Data brief: density and mean nearest-neighbour distance of crystals of three elements

Using VASP 6.6.1, r2SCAN calculations were carried out for 15 crystals of three elements. The table holds their calculated density and mean nearest-neighbour distance. The mean atomic mass column followed directly from each formula and was not calculated.

<table>
<tr><th>crystal</th><th>mean atomic mass (u)</th><th>density (g/cm³)</th><th>mean nearest-neighbour distance (Å)</th></tr>
<tr><td>YbPd4Pt (Cmmm)</td><td>132.3</td><td>12.44</td><td>2.707</td></tr>
<tr><td>BaIBr (half-Heusler)</td><td>114.7</td><td>4.34</td><td>3.498</td></tr>
<tr><td>HgSn5Se6 (C2/m)</td><td>105.7</td><td>6.59</td><td>2.949</td></tr>
<tr><td>B3AsN2 (Imm2)</td><td>22.6</td><td>4.55</td><td>1.662</td></tr>
<tr><td>Sc2Sn2O7 (C2/m)</td><td>39.9</td><td>4.58</td><td>1.972</td></tr>
<tr><td>Hg6Te5Se (Cmmm)</td><td>160.0</td><td>9.62</td><td>2.967</td></tr>
<tr><td>InAgBi (Imm2)</td><td>143.9</td><td>9.52</td><td>3.119</td></tr>
<tr><td>ScGaN2 (R3m)</td><td>35.7</td><td>4.55</td><td>1.994</td></tr>
<tr><td>MgAlAu2 (P6_3/mmc)</td><td>111.3</td><td>10.37</td><td>2.693</td></tr>
<tr><td>RbS3Cl (R3m)</td><td>43.4</td><td>2.33</td><td>2.487</td></tr>
<tr><td>Si2Ge5Sn3 (R3m)</td><td>77.5</td><td>4.99</td><td>2.513</td></tr>
<tr><td>Ba2PbO4 (I4/mmm)</td><td>78.0</td><td>7.16</td><td>2.294</td></tr>
<tr><td>ZrTi3O8 (I-42m)</td><td>30.2</td><td>4.88</td><td>1.900</td></tr>
<tr><td>ScAl3N4 (P-43m)</td><td>22.7</td><td>3.32</td><td>1.933</td></tr>
<tr><td>KHgSe (C2/m)</td><td>106.2</td><td>5.69</td><td>2.942</td></tr>
</table>

A higher mean atomic mass tended to go with a higher density. Against this, BaIBr had a higher mean atomic mass than Si2Ge5Sn3 (114.7 u and 77.5 u), while its density was lower (4.34 g/cm³ and 4.99 g/cm³). Density is mean atomic mass divided by volume per atom. For BaIBr the heavier atoms were outweighed by a larger volume per atom, 43.927 Å³ compared with 25.793 Å³ for Si2Ge5Sn3, so BaIBr was the less dense of the two. The comparison of RbS3Cl with B3AsN2 also went against the tendency: with the higher mean atomic mass of the two (43.4 u against 22.6 u), RbS3Cl still had the lower density (2.33 g/cm³ against 4.55 g/cm³). Although its atoms were heavier on average, RbS3Cl had the lower density of the two. This followed from its larger volume per atom (30.981 Å³ for RbS3Cl, 8.238 Å³ for B3AsN2), since density is mean atomic mass over volume per atom. The density was highest for YbPd4Pt, with 12.44 g/cm³, and lowest for RbS3Cl, with 2.33 g/cm³.